Mean nearest-neighbour distance and density in crystals of space group C2/c

We calculated the mean nearest-neighbour distance and density of 7 crystals of space group C2/c. The method was PET-OMat-S+D3(BJ). The program was UPET 0.3.1. The results are collected in the table below.

```
crystal	mean nearest-neighbour distance (Å)	density (g/cm³)
CI4	2.186	4.707
Sc2AlN3	2.122	4.255
HfCl4	2.377	3.913
CBr4	1.955	3.676
CF4	1.344	2.117
CCl4	1.775	1.997
FeC5O5	1.213	1.876
```

- There is a tendency in the table. Crystals with a larger mean nearest-neighbour distance generally show a higher density. It holds for most crystals, but not necessarily for all.
- Here is one exception. The mean nearest-neighbour distance of HfCl4 is 2.377 Å, and that of CI4 is 2.186 Å. So HfCl4 has the larger mean nearest-neighbour distance. But the density of HfCl4 is lower: 3.913 g/cm³, compared with 4.707 g/cm³ for CI4.
- Consider CF4 2.117 g/cm³, CCl4 1.997 g/cm³, CBr4 3.676 g/cm³, CI4 4.707 g/cm³. From one crystal to the next, one element moves down its group. The density goes up at some steps and down at others.
- Which crystal has the highest density? The answer is CI4, with 4.707 g/cm³. The lowest density is found for FeC5O5, with 1.876 g/cm³.